I ran PBE calculations in Quantum ESPRESSO 7.5 for 10 point defects in crystals that contain niobium, and the table gives the resulting maximum gap near the Fermi level and distance to the site's neighbours.

```
crystal    crystal structure                      defect  max. gap near the Fermi level (eV)  mean distance to neighbours (Å)
KNbSO2                  P4mm  Ba-doped, cell of 30 atoms                                 1.8                           2.9461
NaLiNb2O6                 R3  Pb-doped, cell of 40 atoms                                 2.2                           2.5705
KNbO3                    R3m                    16.7% Cl                                 1.4                           2.5690
SrZrNb2O8                 C2                    12.5% As                                 1.0                           2.4112
Nb2O5                   Pbam  Cl-doped, cell of 28 atoms                                 2.5                           2.3266
LaNbO4                I4_1/a  Zr-doped, cell of 24 atoms                                 3.3                           2.2716
Li2TaNbO6                 R3  Sn-doped, cell of 40 atoms                                 3.5                           2.0774
NbBiO4                  P2/c  Ta-doped, cell of 24 atoms                                 2.3                           2.0239
TaNbO5                    Pm   W-doped, cell of 28 atoms                                 1.6                           1.9599
NbSi2BiO8              I-4m2   V-doped, cell of 36 atoms                                 0.7                           1.7463
```

I see no clear relation between the distance to the site's neighbours and the maximum gap near the Fermi level in this table. The distance to the site's neighbours ranges from 1.7463 Å for V-doped NbSi2BiO8 to 2.9461 Å for Ba-doped KNbSO2.